### Calculated distance to the site's neighbours and change in volume per atom of point defects in crystals that contain phosphorus

The table lists 18 point defects in crystals that contain phosphorus with their distance to the site's neighbours and change in volume per atom, calculated with PBEsol in GPAW.

\begin{tabular}{lrrrr}
\hline
crystal & crystal structure & defect & mean distance to neighbours (Å) & change in volume (\%) \\
\hline
Li4Fe4As3P & Amm2 & 12.5\% Au & 2.792 & 0.45 \\
Y4ZnP4O & P-43m & Cl-doped, cell of 40 atoms & 2.504 & 2.05 \\
AlBP2 & C2/m & 12.5\% Ge & 2.046 & 0.86 \\
Al2In2Sb3P & P3m1 & 25\% Cd & 2.765 & 1.16 \\
Sr3P2O8 & R-3m & 3.12\% F & 2.217 & 1.20 \\
Al7Sb2P5 & R3m & Pb-doped, cell of 42 atoms & 2.700 & 1.87 \\
CoP3 & Im-3 & 25\% Zn & 2.410 & 5.27 \\
WP & WC type & 5.56\% S & 2.446 & -0.06 \\
YP & rock salt & 6.25\% Zr & 2.705 & -1.41 \\
Al2In3AsP4 & Cm & Zn-doped, cell of 30 atoms & 2.383 & -1.71 \\
Al2InAsP2 & Imm2 & Cd-doped, cell of 30 atoms & 2.567 & -0.35 \\
Li2ZnCdP2 & R3m & Al-doped, +2\% biaxial strain in the (0001) plane, cell of 24 atoms & 2.483 & 0.12 \\
NbP & I4\_1md & 5.56\% Se & 2.569 & 0.66 \\
In2AsP & P-4m2 & 6.25\% Cd & 2.566 & -0.32 \\
Al3SbAsP & P3m1 & Se-doped, cell of 24 atoms & 2.595 & 1.15 \\
In4As3P & R3m & S-doped, cell of 32 atoms & 2.645 & 0.32 \\
MoP & WC type & S-doped, cell of 36 atoms & 2.434 & -0.02 \\
CdSnP2 & I-42d & Bi-doped, cell of 32 atoms & 2.677 & 1.38 \\
\hline
\end{tabular}

The change in volume per atom does not follow the distance to the site's neighbours in any clear way here.